Each of the 12 crystals that contain aluminium in the table was calculated with r2SCAN in the unnamed plane-wave code, and the columns give the resulting Poisson's ratio, elastic constant C13, formation energy and elastic constant C11.

| crystal | structure | Poisson's ratio | C13 (GPa) | formation energy (eV/atom) | C11 (GPa) |
|---|---|---|---|---|---|
| Al2CdTe4 | P-42m | 0.281 | 22.77 | −0.5684 | 51.8 |
| Al3GaIn2As6 | P3m1 | 0.266 | 32.21 | −0.4884 | 121.8 |
| Al2InAs2P | P3m1 | 0.266 | 37.62 | −0.5547 | 135.1 |
| Zn2AlCu5 | I4/mmm | 0.349 | 135.53 | −0.1460 | 178.5 |
| Al4Ni3Ag | P4/mmm | 0.310 | 135.97 | −0.4785 | 201.4 |
| AlPd | R-3m | 0.335 | 104.44 | −0.7312 | 225.8 |
| TaAlPt2 | P4/mmm | 0.377 | 221.26 | −0.8423 | 264.0 |
| NbAl3 | I4/mmm | 0.170 | 51.07 | −0.4861 | 265.5 |
| NbAl5Ir2 | I4/mmm | 0.233 | 102.70 | −0.7266 | 318.7 |
| AlGa3O6 | R3 | 0.292 | 133.44 | −2.3749 | 432.2 |
| AlGaO3 | R3c | 0.270 | 127.12 | −2.6849 | 456.6 |
| Al3GaO6 | R-3 | 0.243 | 79.78 | −2.9123 | 461.0 |

Of all entries, TaAlPt2 has the highest Poisson's ratio, 0.377, and NbAl3 the lowest, 0.170. Crystals with a higher Poisson's ratio mostly have a higher elastic constant C13 as well, though not without exception.

Compare Al2CdTe4 and NbAl5Ir2: the Poisson's ratio is 0.281 for Al2CdTe4 and 0.233 for NbAl5Ir2, yet the elastic constant C13 of Al2CdTe4, 22.77 GPa, is lower than that of NbAl5Ir2, 102.70 GPa. Al2InAs2P and AlGaO3 have nearly the same Poisson's ratio, 0.266 and 0.270, but clearly different elastic constant C13: 37.62 GPa against 127.12 GPa.